Band gaps of crystals that contain scandium

We calculate the band gaps of 9 crystals that contain scandium with RPBE, using Quantum ESPRESSO 7.5, and collect the results in the table below. The structures come from a prior relaxation with PBE. The mean atomic mass is fixed by the formula and needs no calculation.

| crystal | band gap (eV) | mean atomic mass (u) |
|---|---|---|
| Sc2GeTe2Se2 (Imm2) | 0.425 | 82.24 |
| ScCo6Ge6 (P6/mmm) | 0.000 | 64.18 |
| ScFeBi2O6 (Cm) | 0.855 | 61.48 |
| ScAlBi2O6 (R3) | 3.228 | 58.59 |
| YScInN3 (Pmmm) | 1.090 | 48.45 |
| ScTiTaO6 (P4_2nm) | 2.352 | 41.09 |
| Sc3InN4 (C2/m) | 1.063 | 38.21 |
| Mg3Sc2N4 (C2/c) | 1.908 | 24.32 |
| ScAlO3 (R32) | 4.418 | 23.99 |

A larger band gap largely goes together with a lower mean atomic mass, though not for every pair of crystals. The tendency does not hold for ScAlBi2O6 and Sc3InN4. With a band gap of 3.228 eV, ScAlBi2O6 exceeds Sc3InN4 (1.063 eV) in this respect, but its mean atomic mass of 58.59 u is higher than that of Sc3InN4, which is 38.21 u. Separating the 4 crystals that contain oxygen from the rest gives mean values of band gap of 2.713 eV and 0.897 eV, respectively. With 4.418 eV, ScAlO3 tops the table in band gap, and ScCo6Ge6 comes last with 0.000 eV.

Compared with measurement, band gaps from RPBE are usually too small.